### Calculated band gaps of crystals of two elements

Below are calculated values of the band gaps for 13 crystals of two elements. The method is r2SCAN+rVV10, and the program is the unnamed code. The mean atomic mass follows directly from the formula. No calculation is needed for it.

| crystal | band gap (eV) | mean atomic mass (u) |
|---|---|---|
| HfO2 (P4_2/mnm) | 4.53 | 70.2 |
| ZrO2 (Pca2_1) | 4.40 | 41.1 |
| MnBr2 (R-3m) | 2.46 | 71.6 |
| NiBr2 (R-3m) | 1.66 | 72.8 |
| In2Se3 (P6_1) | 1.50 | 93.3 |
| CuI (Cmcm) | 1.31 | 95.2 |
| WO3 (P6/mmm) | 0.98 | 58.0 |
| HgTe (P3_121) | 0.68 | 164.1 |
| Si3Ru2 (Pbcn) | 0.66 | 57.3 |
| Ti2O3 (P2_1/m) | 0.32 | 28.7 |
| YCu (CsCl type) | 0.00 | 76.2 |
| RhTe2 (P-3m1) | 0.00 | 119.4 |
| PdAl (CsCl type) | 0.00 | 66.7 |

In this table, the band gap and the mean atomic mass show no clear relation. The band gap averages 2.56 eV over the 4 crystals that contain oxygen. Over the rest it averages 0.92 eV.